Using VASP 6.6.1 and the PBE method, we computed the band gap, density and volume per atom for 7 crystals of space group Cm, and the table gathers them in one place.

<table>
<tr><th>crystal</th><th>band gap (eV)</th><th>density (g/cm³)</th><th>volume per atom (Å³)</th></tr>
<tr><td>Si2Ge4SnPb</td><td>0.0</td><td>5.317</td><td>26.3</td></tr>
<tr><td>Ga8As7P</td><td>0.3</td><td>4.948</td><td>23.3</td></tr>
<tr><td>GdGa2InO6</td><td>1.6</td><td>6.484</td><td>13.0</td></tr>
<tr><td>Cs3K9Zn2Se8</td><td>1.7</td><td>3.205</td><td>35.6</td></tr>
<tr><td>Mg4CdO5</td><td>1.9</td><td>3.691</td><td>13.0</td></tr>
<tr><td>ScAl2Ga2N5</td><td>2.0</td><td>5.314</td><td>9.6</td></tr>
<tr><td>Al2GaN3</td><td>3.1</td><td>4.166</td><td>11.0</td></tr>
</table>

Of all the crystals in the table, Cs3K9Zn2Se8 has the largest volume per atom, at 35.6 Å³, and ScAl2Ga2N5 has the smallest, at 9.6 Å³. On the whole, the band gap and the volume per atom move in opposite directions: where the band gap is larger, the volume per atom is usually smaller.

One exception is Cs3K9Zn2Se8. Its band gap of 1.7 eV is larger than the 0.3 eV of Ga8As7P, but its volume per atom, at 35.6 Å³, is larger than that of Ga8As7P, at 23.3 Å³. The 4 crystals that contain gallium have a mean volume per atom of 14.2 Å³, while the rest average 25.0 Å³. The volumes from PBE are usually somewhat larger than measured values, so the densities it gives are somewhat too low.